This table contains 12 crystals with the wurtzite structure. Their lattice parameter a and elastic constant C13 were not taken from experiment but calculated with PBEsol in VASP.

```json
[
  {"crystal": "LiCl", "a (Å)": 3.8814, "C13 (GPa)": 20},
  {"crystal": "GeSn", "a (Å)": 4.3087, "C13 (GPa)": 23},
  {"crystal": "InSb", "a (Å)": 4.5989, "C13 (GPa)": 23},
  {"crystal": "SiSn", "a (Å)": 4.2241, "C13 (GPa)": 26},
  {"crystal": "MgTe", "a (Å)": 4.5620, "C13 (GPa)": 26},
  {"crystal": "HgTe", "a (Å)": 4.6026, "C13 (GPa)": 27},
  {"crystal": "AgI", "a (Å)": 4.5580, "C13 (GPa)": 28},
  {"crystal": "SiGe", "a (Å)": 3.8995, "C13 (GPa)": 29},
  {"crystal": "CuCl", "a (Å)": 3.7194, "C13 (GPa)": 53},
  {"crystal": "AgH", "a (Å)": 3.1491, "C13 (GPa)": 77},
  {"crystal": "WC", "a (Å)": 3.0923, "C13 (GPa)": 235},
  {"crystal": "MoN", "a (Å)": 2.9360, "C13 (GPa)": 254}
]
```

For most crystals in the table, a higher elastic constant C13 is accompanied by a smaller lattice parameter a. Against this tendency, the lattice parameter a of HgTe (4.6026 Å) is larger than that of LiCl (3.8814 Å), even though the elastic constant C13 of HgTe (27 GPa) is higher than that of LiCl (20 GPa). At the upper end of the range of lattice parameter a lies HgTe with 4.6026 Å. At the lower end lies MoN with 2.9360 Å.